## Computed values of density and mean nearest-neighbour distance in crystals of space group P6_3/mmc that contain chromium

The workflow computed density and mean nearest-neighbour distance for 10 crystals of space group P6_3/mmc that contain chromium. It used PBEsol as the method and Quantum ESPRESSO as the program. The results are collected in the following table. Unlike the other values, the mean atomic mass requires no calculation. The formula determines it.

```
crystal,density (g/cm³),mean atomic mass (u),mean nearest-neighbour distance (Å)
CrWN2,12.078,66,2.0843
TaCr2,11.737,95,2.5341
Cr2GaC,7.179,46,2.1119
CrMoN2,8.282,44,2.0490
Zr2CrN,6.807,62,2.4032
Cr2AlC,5.507,36,2.1161
Cr4AlN3,5.956,35,2.0621
LaCrGe3,7.378,82,2.5944
CrMo2N,8.807,64,2.2572
CrBeN2,5.275,22,1.9024
```

The largest mean nearest-neighbour distance in the table is that of LaCrGe3, 2.5944 Å. The smallest is that of CrBeN2, 1.9024 Å. Crystals with a larger mean nearest-neighbour distance mostly have a higher mean atomic mass as well. Zr2CrN and CrWN2 are an example of an exception. Although the mean nearest-neighbour distance of Zr2CrN is larger, at 2.4032 Å against 2.0843 Å, its mean atomic mass is lower, at 62 u against 66 u. For CrWN2 the mean nearest-neighbour distance is 2.0843 Å, and for Cr4AlN3 it is 2.0621 Å. These are close. The mean atomic mass is 66 u and 35 u, which is a clear difference.